Change in volume per atom, substitution energy and distance to the site's neighbours of scandium-doped crystals

MACE calculations at the MACE-MPA-0 level supplied the change in volume per atom, substitution energy and distance to the site's neighbours of the 9 scandium-doped crystals collected here.

| crystal | crystal structure | defect | change in volume (%) | substitution energy (eV) | mean distance to neighbours (Å) |
|---|---|---|---|---|---|
| BaH2 | Pnma | Sc-doped, cell of 24 atoms | -6.11 | 0.8 | 2.4043 |
| CaH2 | Pnma | Sc-doped, cell of 24 atoms | -3.82 | 0.6 | 2.2021 |
| YPt5 | P6/mmm | Sc-doped, cell of 36 atoms | -0.47 | 1.1 | 3.3276 |
| LaLuO3 | P3m1 | Sc-doped, cell of 30 atoms | -0.21 | 0.5 | 2.0570 |
| Zr2HfTiSi4 | Pm | Sc-doped, cell of 32 atoms | -0.10 | 0.3 | 2.7264 |
| ZrHfO4 | I-4m2 | Sc-doped, cell of 30 atoms | -0.04 | 1.6 | 2.1284 |
| ZrO2 | P4_2/nmc | Sc-doped, cell of 24 atoms | 0.35 | 1.7 | 2.0997 |
| YB6 | Pm-3m | Sc-doped, cell of 28 atoms | 0.48 | 1.0 | 3.0769 |
| TiSi | Cmmm | Sc-doped, cell of 32 atoms | 0.94 | 0.2 | 2.8158 |

Sc-doped TiSi has the lowest substitution energy in the set, 0.2 eV, while that of Sc-doped ZrO2 is the highest, at 1.7 eV. As far as this table goes, distance to the site's neighbours and substitution energy appear unrelated. Among the 3 crystals that contain oxygen, the mean substitution energy is 1.3 eV, compared with 0.7 eV among the others. The energies given are those of neutral defects, where atoms are exchanged with the pure elements.